Below you will find 16 crystals of space group I4mm that contain sulfur, each with its density and mean nearest-neighbour distance as calculated in UPET 0.3.1 with PET-MAD-S 1.6.

| crystal | density (g/cm³) | mean nearest-neighbour distance (Å) |
|---|---|---|
| Pb5Te2SeS2 | 7.6 | 2.9532 |
| MgPb4Se4S | 7.2 | 2.8218 |
| SnPb4SeS4 | 7.1 | 2.8898 |
| HgSnPb3S5 | 7.1 | 2.6816 |
| ZnSnPb3S5 | 6.3 | 2.5566 |
| Sn4PbTe3S2 | 6.1 | 2.9040 |
| MgSnPb3S5 | 6.1 | 2.6757 |
| CdSn4Te3S2 | 5.9 | 2.8700 |
| Zn5TeSe2S2 | 5.6 | 2.4324 |
| Na4Ag4Te2SeS | 5.3 | 2.8643 |
| LaYCuS4 | 4.9 | 2.4912 |
| YScV2Si4S4 | 4.1 | 2.5637 |
| Ba2SrSc2S6 | 3.6 | 2.6208 |
| BaSr2Sc2S6 | 3.4 | 2.6081 |
| VMoS5 | 2.4 | 2.2219 |
| ZrMoS5 | 2.3 | 2.2891 |

The mean nearest-neighbour distance and the density mostly move together in this table, with a larger mean nearest-neighbour distance usually meaning a higher density. Compare Na4Ag4Te2SeS with ZnSnPb3S5: the mean nearest-neighbour distance is 2.8643 Å for Na4Ag4Te2SeS and 2.5566 Å for ZnSnPb3S5, so Na4Ag4Te2SeS has the larger mean nearest-neighbour distance. Even so, its density of 5.3 g/cm³ is lower than the 6.3 g/cm³ of ZnSnPb3S5. The same kind of exception shows up for Sn4PbTe3S2 and MgPb4Se4S. Going by mean nearest-neighbour distance, Sn4PbTe3S2 is ahead with 2.9040 Å to 2.8218 Å, and still its density of 6.1 g/cm³ is lower than the 7.2 g/cm³ we get for MgPb4Se4S. With a mean nearest-neighbour distance of 2.5566 Å, ZnSnPb3S5 is very close to YScV2Si4S4 at 2.5637 Å. Even so, the density of ZnSnPb3S5 is 6.3 g/cm³, clearly apart from the 4.1 g/cm³ of YScV2Si4S4. Averaged over the 7 crystals that contain lead, the density is 6.8 g/cm³. For the remaining crystals the mean is 4.2 g/cm³. Pb5Te2SeS2 has the highest density in the table, at 7.6 g/cm³. The lowest density belongs to ZrMoS5, at 2.3 g/cm³.